### Results for sheets that contain germanium: ionisation energy, electron affinity and band gap

The ionisation energy, electron affinity and band gap of 6 sheets that contain germanium were computed at the HSE06 level with VASP. The table below collects the results. The geometries had been relaxed with a different method, PBE+D3(BJ), prior to these calculations.

| crystal | form | ionisation energy (eV) | electron affinity (eV) | band gap (eV) |
|---|---|---|---|---|
| Ge2CO2 | 4 layers | 8.4 | 5.6 | 2.8 |
| MgGeBr6 | single layer | 7.9 | 5.3 | 2.6 |
| CrGeTe3 | 2 layers | 5.2 | 4.3 | 0.9 |
| ZrGeTe4 | single layer | 5.1 | 3.8 | 1.3 |
| GaGeTe | single layer | 5.4 | 3.8 | 1.6 |
| GeAsSe | 3 layers | 6.1 | 3.7 | 2.3 |

A higher ionisation energy generally went together with a larger band gap. CrGeTe3 was an exception when compared with ZrGeTe4. Its ionisation energy was higher, 5.2 eV against 5.1 eV, and yet its band gap was smaller, 0.9 eV against 1.3 eV. The largest band gap was found for Ge2CO2, at 2.8 eV. The smallest band gap belonged to CrGeTe3, at 0.9 eV. The 3 crystals that contain tellurium had a mean band gap of 1.3 eV, the others one of 2.6 eV.